Computed ionisation energy, band gap and electron affinity of single layers

The table lists ionisation energy, band gap and electron affinity for 8 single layers. We compute every value with HSE03, running the unnamed code. We don't relax the structures in these runs. That step uses PBEsol, a different method, and happens first.

| crystal | ionisation energy (eV) | band gap (eV) | electron affinity (eV) |
|---|---|---|---|
| MgZnBr4 | 7.820 | 4.697 | 3.12 |
| MgCdBr4 | 7.815 | 4.527 | 3.29 |
| MgHgBr4 | 7.530 | 3.032 | 4.50 |
| MgMnBr4 | 7.091 | 4.102 | 2.99 |
| HfSeS | 7.084 | 1.435 | 5.65 |
| TiS2 | 6.001 | 0.400 | 5.60 |
| MoSeS | 5.876 | 1.946 | 3.93 |
| WSeS | 5.637 | 2.071 | 3.57 |

Band gap and electron affinity tend to pull in opposite directions here: a larger band gap usually comes with a smaller electron affinity. Take MgZnBr4 and MgMnBr4. The band gap of MgZnBr4 is larger, 4.697 eV against 4.102 eV, but its electron affinity, 3.12 eV, is larger than that of MgMnBr4, 2.99 eV.

If we scan the band gap column, MgZnBr4 comes out on top and TiS2 ends up at the bottom. Among these crystals, 4 contain sulfur. Their band gap averages 1.463 eV, compared with 4.090 eV for the others.